## Formation energy and elastic constant C44 for a set of crystals of space group R3c

For 6 crystals of space group R3c we calculated the formation energy and elastic constant C44 with PBEsol, running GPAW 26.7.0, and the results are summarised below.

```
crystal	formation energy (eV/atom)	C44 (GPa)
MgSiO3	-2.69	144
ZnSiO3	-2.12	127
ScAlO3	-3.31	105
AlGaS3	-0.85	39
AlInS3	-0.83	35
AlGaSe3	-0.62	26
```

At the top end, MgSiO3 reaches an elastic constant C44 of 144 GPa, and at the bottom end AlGaSe3 has 26 GPa. In most cases a crystal with a higher formation energy has a lower elastic constant C44. Not every pair fits. MgSiO3 has a formation energy of -2.69 eV/atom and ScAlO3 one of -3.31 eV/atom, yet the elastic constant C44 of MgSiO3 (144 GPa) is higher than that of ScAlO3 (105 GPa).